This table covers 10 oxygen vacancies. Their outward shift of the neighbours and maximum gap near the Fermi level were calculated in VASP at the PBE level.

| crystal | crystal structure | defect | mean outward shift of neighbours (Å) | max. gap near the Fermi level (eV) |
|---|---|---|---|---|
| SrTiO3 | cubic perovskite | O vacancy, cell of 39 atoms | 0.1 | 2.04 |
| AlInO3 | R3c | O vacancy, cell of 39 atoms | 0.0 | 1.57 |
| ZrO2 | P4_2/nmc | O vacancy, cell of 23 atoms | −0.1 | 2.73 |
| HfSnO4 | Pmn2_1 | O vacancy (next to 2 Hf and 1 Sn), cell of 23 atoms | −0.1 | 1.49 |
| ZnAl4CdO8 | F-43m | O vacancy (next to 3 Al and 1 Cd), cell of 27 atoms | −0.1 | 1.89 |
| Mg3Zn5O8 | Imm2 | O vacancy (site 4 of 4), cell of 31 atoms | −0.1 | 1.69 |
| MgZnO2 | P3m1 | O vacancy (next to 1 Mg and 3 Zn), cell of 35 atoms | −0.1 | 1.99 |
| Y2TaNbO8 | P2 | O vacancy (site 3 of 4), cell of 23 atoms | −0.1 | 2.63 |
| SiO2 | Pna2_1 | O vacancy (site 1 of 2), cell of 23 atoms | −0.3 | 5.48 |
| CuAuO | Cmme | O vacancy, cell of 23 atoms | −0.4 | 0.57 |

Within this set, outward shift of the neighbours and maximum gap near the Fermi level appear unrelated.